For 20 point defects in crystals that contain titanium, the table gives the density of states near the Fermi level and change in volume per atom as obtained from PBEsol calculations carried out with Quantum ESPRESSO.

| crystal | crystal structure | defect | DOS within 0.4 eV of the Fermi level (states/eV per atom) | change in volume (%) |
|---|---|---|---|---|
| HfTiNbC3 | P3m1 | 8.33% N | 0.257 | −0.396 |
| Zr3Hf2TiN6 | P3m1 | 5.56% O | 0.335 | 0.062 |
| TiMoN2 | P6_3/mmc | W-doped, cell of 32 atoms | 0.395 | 0.155 |
| TiRuMo2N2 | Imm2 | 25% W | 0.546 | 0.255 |
| HfTiVN3 | P3m1 | 8.33% O | 0.493 | 0.355 |
| HfTiBN | R3m | 14.3% C | 0.252 | 0.444 |
| Ti4NbC2N3 | R3m | 16.7% O | 0.396 | 0.476 |
| Ti5S8 | C2/m | Cl-doped, cell of 26 atoms | 0.565 | 0.631 |
| Ba2TiTaO6 | P4/mmm | F-doped, cell of 30 atoms | 0.250 | 0.667 |
| Ti | hcp | Sc-doped, cell of 36 atoms | 1.276 | 0.848 |
| TiTaSi2 | Immm | Zr-doped, cell of 32 atoms | 0.498 | 1.376 |
| TiCrP | P-62m | 16.7% As | 0.617 | 2.025 |
| ZrTiSi4 | F222 | 25% As | 0.330 | 2.521 |
| Ti3Co3Si2Ge | P-62m | 16.7% Sb | 0.748 | 2.732 |
| TiTa2C3 | P-3m1 | P-doped, cell of 24 atoms | 0.335 | 3.704 |
| HfTi3N4 | R-3m | Pb-doped, cell of 32 atoms | 0.418 | 4.637 |
| TiTa3W2N6 | P3m1 | 16.7% P | 0.388 | 6.225 |
| HfTiN2 | P4/mmm | 12.5% P | 0.300 | 6.969 |
| TiH2 | I4/mmm | 25% O | 0.374 | 11.493 |
| HfTi5N6 | P2/m | 20% Pb | 0.341 | 12.874 |

No clear trend links the change in volume per atom to the density of states near the Fermi level among the entries listed.